# A table of lattice parameter c and elastic constant C12 for crystals of space group I-42m that contain oxygen

The lattice parameter c and elastic constant C12 in this table came from PBEsol calculations run in VASP 6.6.1, one for each of the 9 crystals of space group I-42m that contain oxygen.

| crystal | c (Å) | C12 (GPa) |
|---|---|---|
| Rb2KTaO8 | 7.80 | 20.2 |
| KNa2AsO4 | 7.31 | 23.7 |
| K3TaO8 | 7.79 | 27.2 |
| Zn3CdO4 | 9.28 | 124.0 |
| CaZn3O4 | 9.18 | 114.9 |
| Rb3NbO8 | 7.95 | 24.2 |
| Rb2KVO8 | 7.61 | 18.3 |
| Rb3VO8 | 7.80 | 22.5 |
| Li3VO4 | 8.62 | 49.5 |

We saw lattice parameter c follow elastic constant C12 in the main, so that a higher elastic constant C12 usually went with a larger lattice parameter c. Take KNa2AsO4 and Rb2KTaO8. KNa2AsO4 had a higher elastic constant C12 (23.7 GPa vs. 20.2 GPa) but a smaller lattice parameter c (7.31 Å vs. 7.80 Å), which went against the trend. For elastic constant C12, the range ran from 18.3 GPa for Rb2KVO8 up to 124.0 GPa for Zn3CdO4.